### Surface energy and mean nearest-neighbour distance of films with (100) faces

For 9 films with (100) faces, the surface energy and mean nearest-neighbour distance were calculated with PET-OMat-S using UPET, and the results are given below.

```
crystal,crystal structure,film,surface energy (J/m²),mean nearest-neighbour distance (Å)
Ba2Bi(100),I4/mmm,5.2 Å,0.190,3.540
AlGa4SbAs4(100),Imm2,8.3 Å,0.535,2.494
BaZn2Ga2(100),P4/nmm,4.5 Å,0.619,2.769
CuAgAu2Sn2(100),Immm,8.0 Å,0.668,2.716
Ga3AsN2(100),I-4m2,7.0 Å,0.693,2.022
SrHfRu2Ge2(100),Pmn2_1,4.4 Å,0.901,2.552
GdNiSi(100),P4/nmm,8.0 Å,1.104,2.467
CoPdGe(100),P4/nmm,3.6 Å,1.395,2.446
NiSi(100),Pnma,10.4 Å,1.971,2.286
```

Among the listed crystals, the mean nearest-neighbour distance of Ba2Bi(100) is largest and that of Ga3AsN2(100) is smallest, with 3.540 Å and 2.022 Å respectively. In general, a larger mean nearest-neighbour distance goes with a lower surface energy in this table, although the relation does not hold for every pair. One deviation is found for CuAgAu2Sn2(100) and AlGa4SbAs4(100). The mean nearest-neighbour distance is 2.716 Å for CuAgAu2Sn2(100) and 2.494 Å for AlGa4SbAs4(100), while the surface energy is 0.668 J/m² and 0.535 J/m², so the surface energy of CuAgAu2Sn2(100) is higher despite its larger mean nearest-neighbour distance. A similar mean nearest-neighbour distance does not imply a similar surface energy, as seen for AlGa4SbAs4(100) (2.494 Å, 0.535 J/m²) and CoPdGe(100) (2.446 Å, 1.395 J/m²).